# Comparing minimum direct gaps among crystals that contain carbon

For 9 crystals that contain carbon, the minimum direct gaps were computed with mBJ. The program used was VASP. The table summarises the results. These calculations start from crystal structures that had been relaxed with r2SCAN+D3(BJ). The mean atomic mass given in the table is not a result of the calculations. It follows directly from the chemical formula.

```
crystal,mean atomic mass (u),minimum direct gap (eV)
Se2C (Pnma),56.7,2.7
CO2 (Pnma),14.7,9.7
CS2 (rutile),25.4,3.6
Te2C (rutile),89.1,1.4
SeC (Pnma),45.5,3.2
Te2C (Pnma),89.1,1.2
Se2C (rutile),56.7,2.7
H5C5N3O (P-1),8.8,3.8
ZnH6C2 (P2_1/c),10.6,6.0
```

There is a general tendency for the minimum direct gap to be smaller where the mean atomic mass is higher. The tendency does not hold for every pair. Compare CO2 and H5C5N3O: CO2 has the higher mean atomic mass (14.7 u against 8.8 u), while its minimum direct gap is larger (9.7 eV against 3.8 eV). Of the crystals in the table, CO2 has the largest minimum direct gap, 9.7 eV, and Te2C (Pnma) has the smallest, 1.2 eV.